### Table of gap between filled and empty levels and defect formation energy for point defects in crystals that contain rubidium

We calculated the gap between filled and empty levels and defect formation energy of 14 point defects in crystals that contain rubidium with PBEsol in VASP. The table collects the results.

```
crystal        crystal structure                                                                        defect  gap between filled and empty levels (eV)  defect formation energy (eV)
RbKAl2F8                    Cmmm                                              F interstitial, cell of 25 atoms                                       1.0                         1.096
Rb2IBr                    P4/mmm                                            Br-on-I antisite, cell of 32 atoms                                       3.9                        -0.477
RbMg4ScAs4                  P2/m                                    Mg vacancy (7-fold site), cell of 29 atoms                                       0.0                         2.971
RbCdF3          cubic perovskite                                                  Rb vacancy, cell of 39 atoms                                       0.0                         5.350
Rb3Cr2Cl9               P6_3/mmc                                    Cl vacancy (5-fold site), cell of 27 atoms                                       0.4                         2.274
Rb2PtCl6                   Fm-3m                                                  Cl vacancy, cell of 35 atoms                                       0.6                         1.773
RbKTiCl6                   F-43m                                            K-on-Rb antisite, cell of 36 atoms                                       2.1                         0.132
Cs3Rb3IBr2Cl3               Cmm2         Cs vacancy (next to 2 Br, 4 Cl, 4 Cs, 2 I and 2 Rb), cell of 35 atoms                                       0.0                         3.962
RbMnSb                    P4/nmm         Sb vacancy, −1.5% biaxial strain in the (001) plane, cell of 23 atoms                                       0.0                         3.299
Rb2Ca2SbAs                  P4mm  As-on-Sb antisite, +1.5% biaxial strain in the (001) plane, cell of 24 atoms                                       1.3                        -0.124
RbKSn2O3                    R-3m                                                   K vacancy, cell of 27 atoms                                       0.0                         2.573
RbKMg2F6                  P4/mmm                                     F vacancy (site 1 of 3), cell of 29 atoms                                       0.6                         6.775
RbHf2GaO6                 P4/mmm                                     O vacancy (4-fold site), cell of 29 atoms                                       2.7                         1.944
RbH                    rock salt                                                   H vacancy, cell of 31 atoms                                       0.3                         0.912
```

Where the gap between filled and empty levels is larger, the defect formation energy is mostly lower. Against this tendency, the F vacancy in RbKMg2F6 has a larger gap between filled and empty levels than the K vacancy in RbKSn2O3 (0.6 eV and 0.0 eV) and still a higher defect formation energy (6.775 eV and 2.573 eV). Energies are reported for neutral defects, taking the pure elements as the source and sink of atoms.